Films with (11-20) faces and their band gap, ionisation energy and electron affinity

Calculated values of band gap, ionisation energy and electron affinity are reported here for 9 films with (11-20) faces. They were obtained with GPAW at the HSE06@PBE level. The structures employed here were taken from earlier relaxations performed with PBE.

| crystal | crystal structure | film | band gap (eV) | ionisation energy (eV) | electron affinity (eV) |
|---|---|---|---|---|---|
| SnPbO2(11-20) | R3m | 5.7 Å | 1.7 | 4.9 | 3.14 |
| SiGe3(11-20) | R3m | 8.0 Å, H-capped | 1.7 | 4.9 | 3.12 |
| GaInP2(11-20) | P3m1 | 6.1 Å | 1.8 | 5.9 | 4.19 |
| Cd2TeSe(11-20) | R3m | 6.8 Å | 2.1 | 5.9 | 3.87 |
| ZnCdTeSe(11-20) | R3m | 4.4 Å | 2.8 | 6.1 | 3.33 |
| ZnO(11-20) | wurtzite | 4.9 Å | 3.2 | 7.5 | 4.26 |
| ZnBeO2(11-20) | P3m1 | 7.4 Å | 4.2 | 7.5 | 3.23 |
| MgBe3O4(11-20) | P3m1 | 4.3 Å | 5.3 | 7.3 | 1.93 |
| LiTaO3(11-20) | R-3 | 7.9 Å | 5.9 | 8.2 | 2.24 |

The mean band gap is 4.1 eV for the 5 crystals that contain oxygen and 2.1 eV for those that do not. In most cases, a crystal whose ionisation energy is higher also has a band gap that is larger. ZnO(11-20) and MgBe3O4(11-20) provide a counterexample. The ionisation energy of ZnO(11-20) is higher (7.5 eV against 7.3 eV), but the band gap of ZnO(11-20) is smaller (3.2 eV against 5.3 eV).